Table of transverse speed of sound and formation energy for crystals of space group P3m1

Listed below are 10 crystals of space group P3m1 together with their transverse speed of sound and formation energy, as obtained from calculations with r2SCAN in GPAW 26.7.0.

\begin{tabular}{lrr}
\hline
crystal & transverse speed of sound (km/s) & formation energy (eV/atom) \\
\hline
In3SbP2 & 2.4 & -0.2868 \\
HgCdSe2 & 1.4 & -0.5142 \\
Ga3SbAs2 & 2.7 & -0.3526 \\
Al2SbAs & 3.0 & -0.4066 \\
Si5Sn & 4.2 & 0.1067 \\
KMgBiH6 & 1.4 & 0.0890 \\
SrAlGeH & 3.3 & -0.6064 \\
MgSnPbTe3 & 1.9 & -0.5574 \\
Ga2InSb3 & 2.2 & -0.2159 \\
Al3SbP2 & 3.7 & -0.5167 \\
\hline
\end{tabular}

Knowledge of the transverse speed of sound of a crystal in this table gives little indication of its formation energy. The 3 crystals that contain aluminium have a mean transverse speed of sound of 3.3 km/s, compared with 2.3 km/s for the remaining ones.